Here are 19 crystals that contain titanium with their volume per atom, density of states near the Fermi level and density, calculated with r2SCAN using VASP. Keep in mind that the mean atomic mass comes from the formula, not from the calculations.

```
crystal             volume per atom (Å³)  DOS within 0.2 eV of the Fermi level (states/eV per atom)  mean atomic mass (u)  density (g/cm³)
YTi2S4I (P4/mmm)                    25.8                                                       0.58                    55             3.54
TiAl6Mo (C2/m)                      15.1                                                       0.20                    38             4.19
Ti5NbC3 (P31m)                      13.4                                                       0.79                    41             5.09
ZrTiNb2Si4 (Pmm2)                   16.1                                                       0.45                    55             5.64
SrLaTi2O6 (I-42m)                   12.1                                                       0.29                    42             5.75
Ti3NbSi2Ge2 (Pmm2)                  15.7                                                       0.47                    55             5.78
TiMoP2 (Imm2)                       14.7                                                       0.20                    51             5.79
TiGa (P4/mmm)                       15.5                                                       0.62                    59             6.30
TiNbC2 (R-3m)                       10.7                                                       0.30                    41             6.38
Ti2InN (P6_3/mmc)                   14.4                                                       0.53                    56             6.50
TiTaNbSi3 (I4mm)                    16.8                                                       0.59                    68             6.68
TiCoGe (P-62m)                      13.5                                                       0.59                    60             7.34
HfTiSi2Ge2 (F222)                   15.9                                                       0.33                    71             7.45
HfTi2N (Cmmm)                       14.8                                                       0.42                    72             8.08
TiAlRh2 (P4/mmm)                    14.1                                                       0.66                    70             8.25
Ti2TaNbN4 (R3m)                     10.1                                                       0.42                    53             8.71
Hf2Ti2NbC5 (R3m)                    11.3                                                       0.21                    61             8.87
Hf3Ti2C5 (Immm)                     11.6                                                       0.12                    69             9.91
TiW3 (C2/m)                         15.9                                                       0.69                   150            15.63
```

Of all the crystals here, TiW3 has the highest density (15.63 g/cm³) and YTi2S4I the lowest (3.54 g/cm³). Crystals with a higher mean atomic mass mostly have a higher density as well, though not in every case.

Against this, YTi2S4I has a higher mean atomic mass than TiNbC2 (55 u against 41 u), while its density is lower: 3.54 g/cm³ against 6.38 g/cm³. Although its atoms are heavier, YTi2S4I comes out less dense than TiNbC2. Its volume per atom is 25.8 Å³, compared with 10.7 Å³ for TiNbC2, and that larger volume outweighs the extra mass.